### Calculated ionisation energy and electron affinity of sheets that contain molybdenum

Below are 10 sheets that contain molybdenum with their ionisation energy and electron affinity. All values were calculated with PBEsol in GPAW 26.7.0. For the geometries, I used structures that had been relaxed with PBE beforehand.

```
crystal   ionisation energy (eV)  electron affinity (eV)
MoBr2O2                    6.956                   5.600
MoS3                       6.511                   5.387
NbMoS4                     5.969                   5.875
WMo2S6                     5.928                   4.327
Nb2WMoS8                   5.924                   5.851
WMoS4                      5.891                   4.192
Mo3Se2S4                   5.745                   4.176
MoSe2                      5.390                   3.965
WMoSe4                     5.260                   3.807
WMoTe4                     4.768                   3.735
```

There is a general tendency for the ionisation energy to be higher where the electron affinity is larger. NbMoS4 has a larger electron affinity than MoBr2O2 (5.875 eV against 5.600 eV), but its ionisation energy, 5.969 eV, is lower than that of MoBr2O2, 6.956 eV.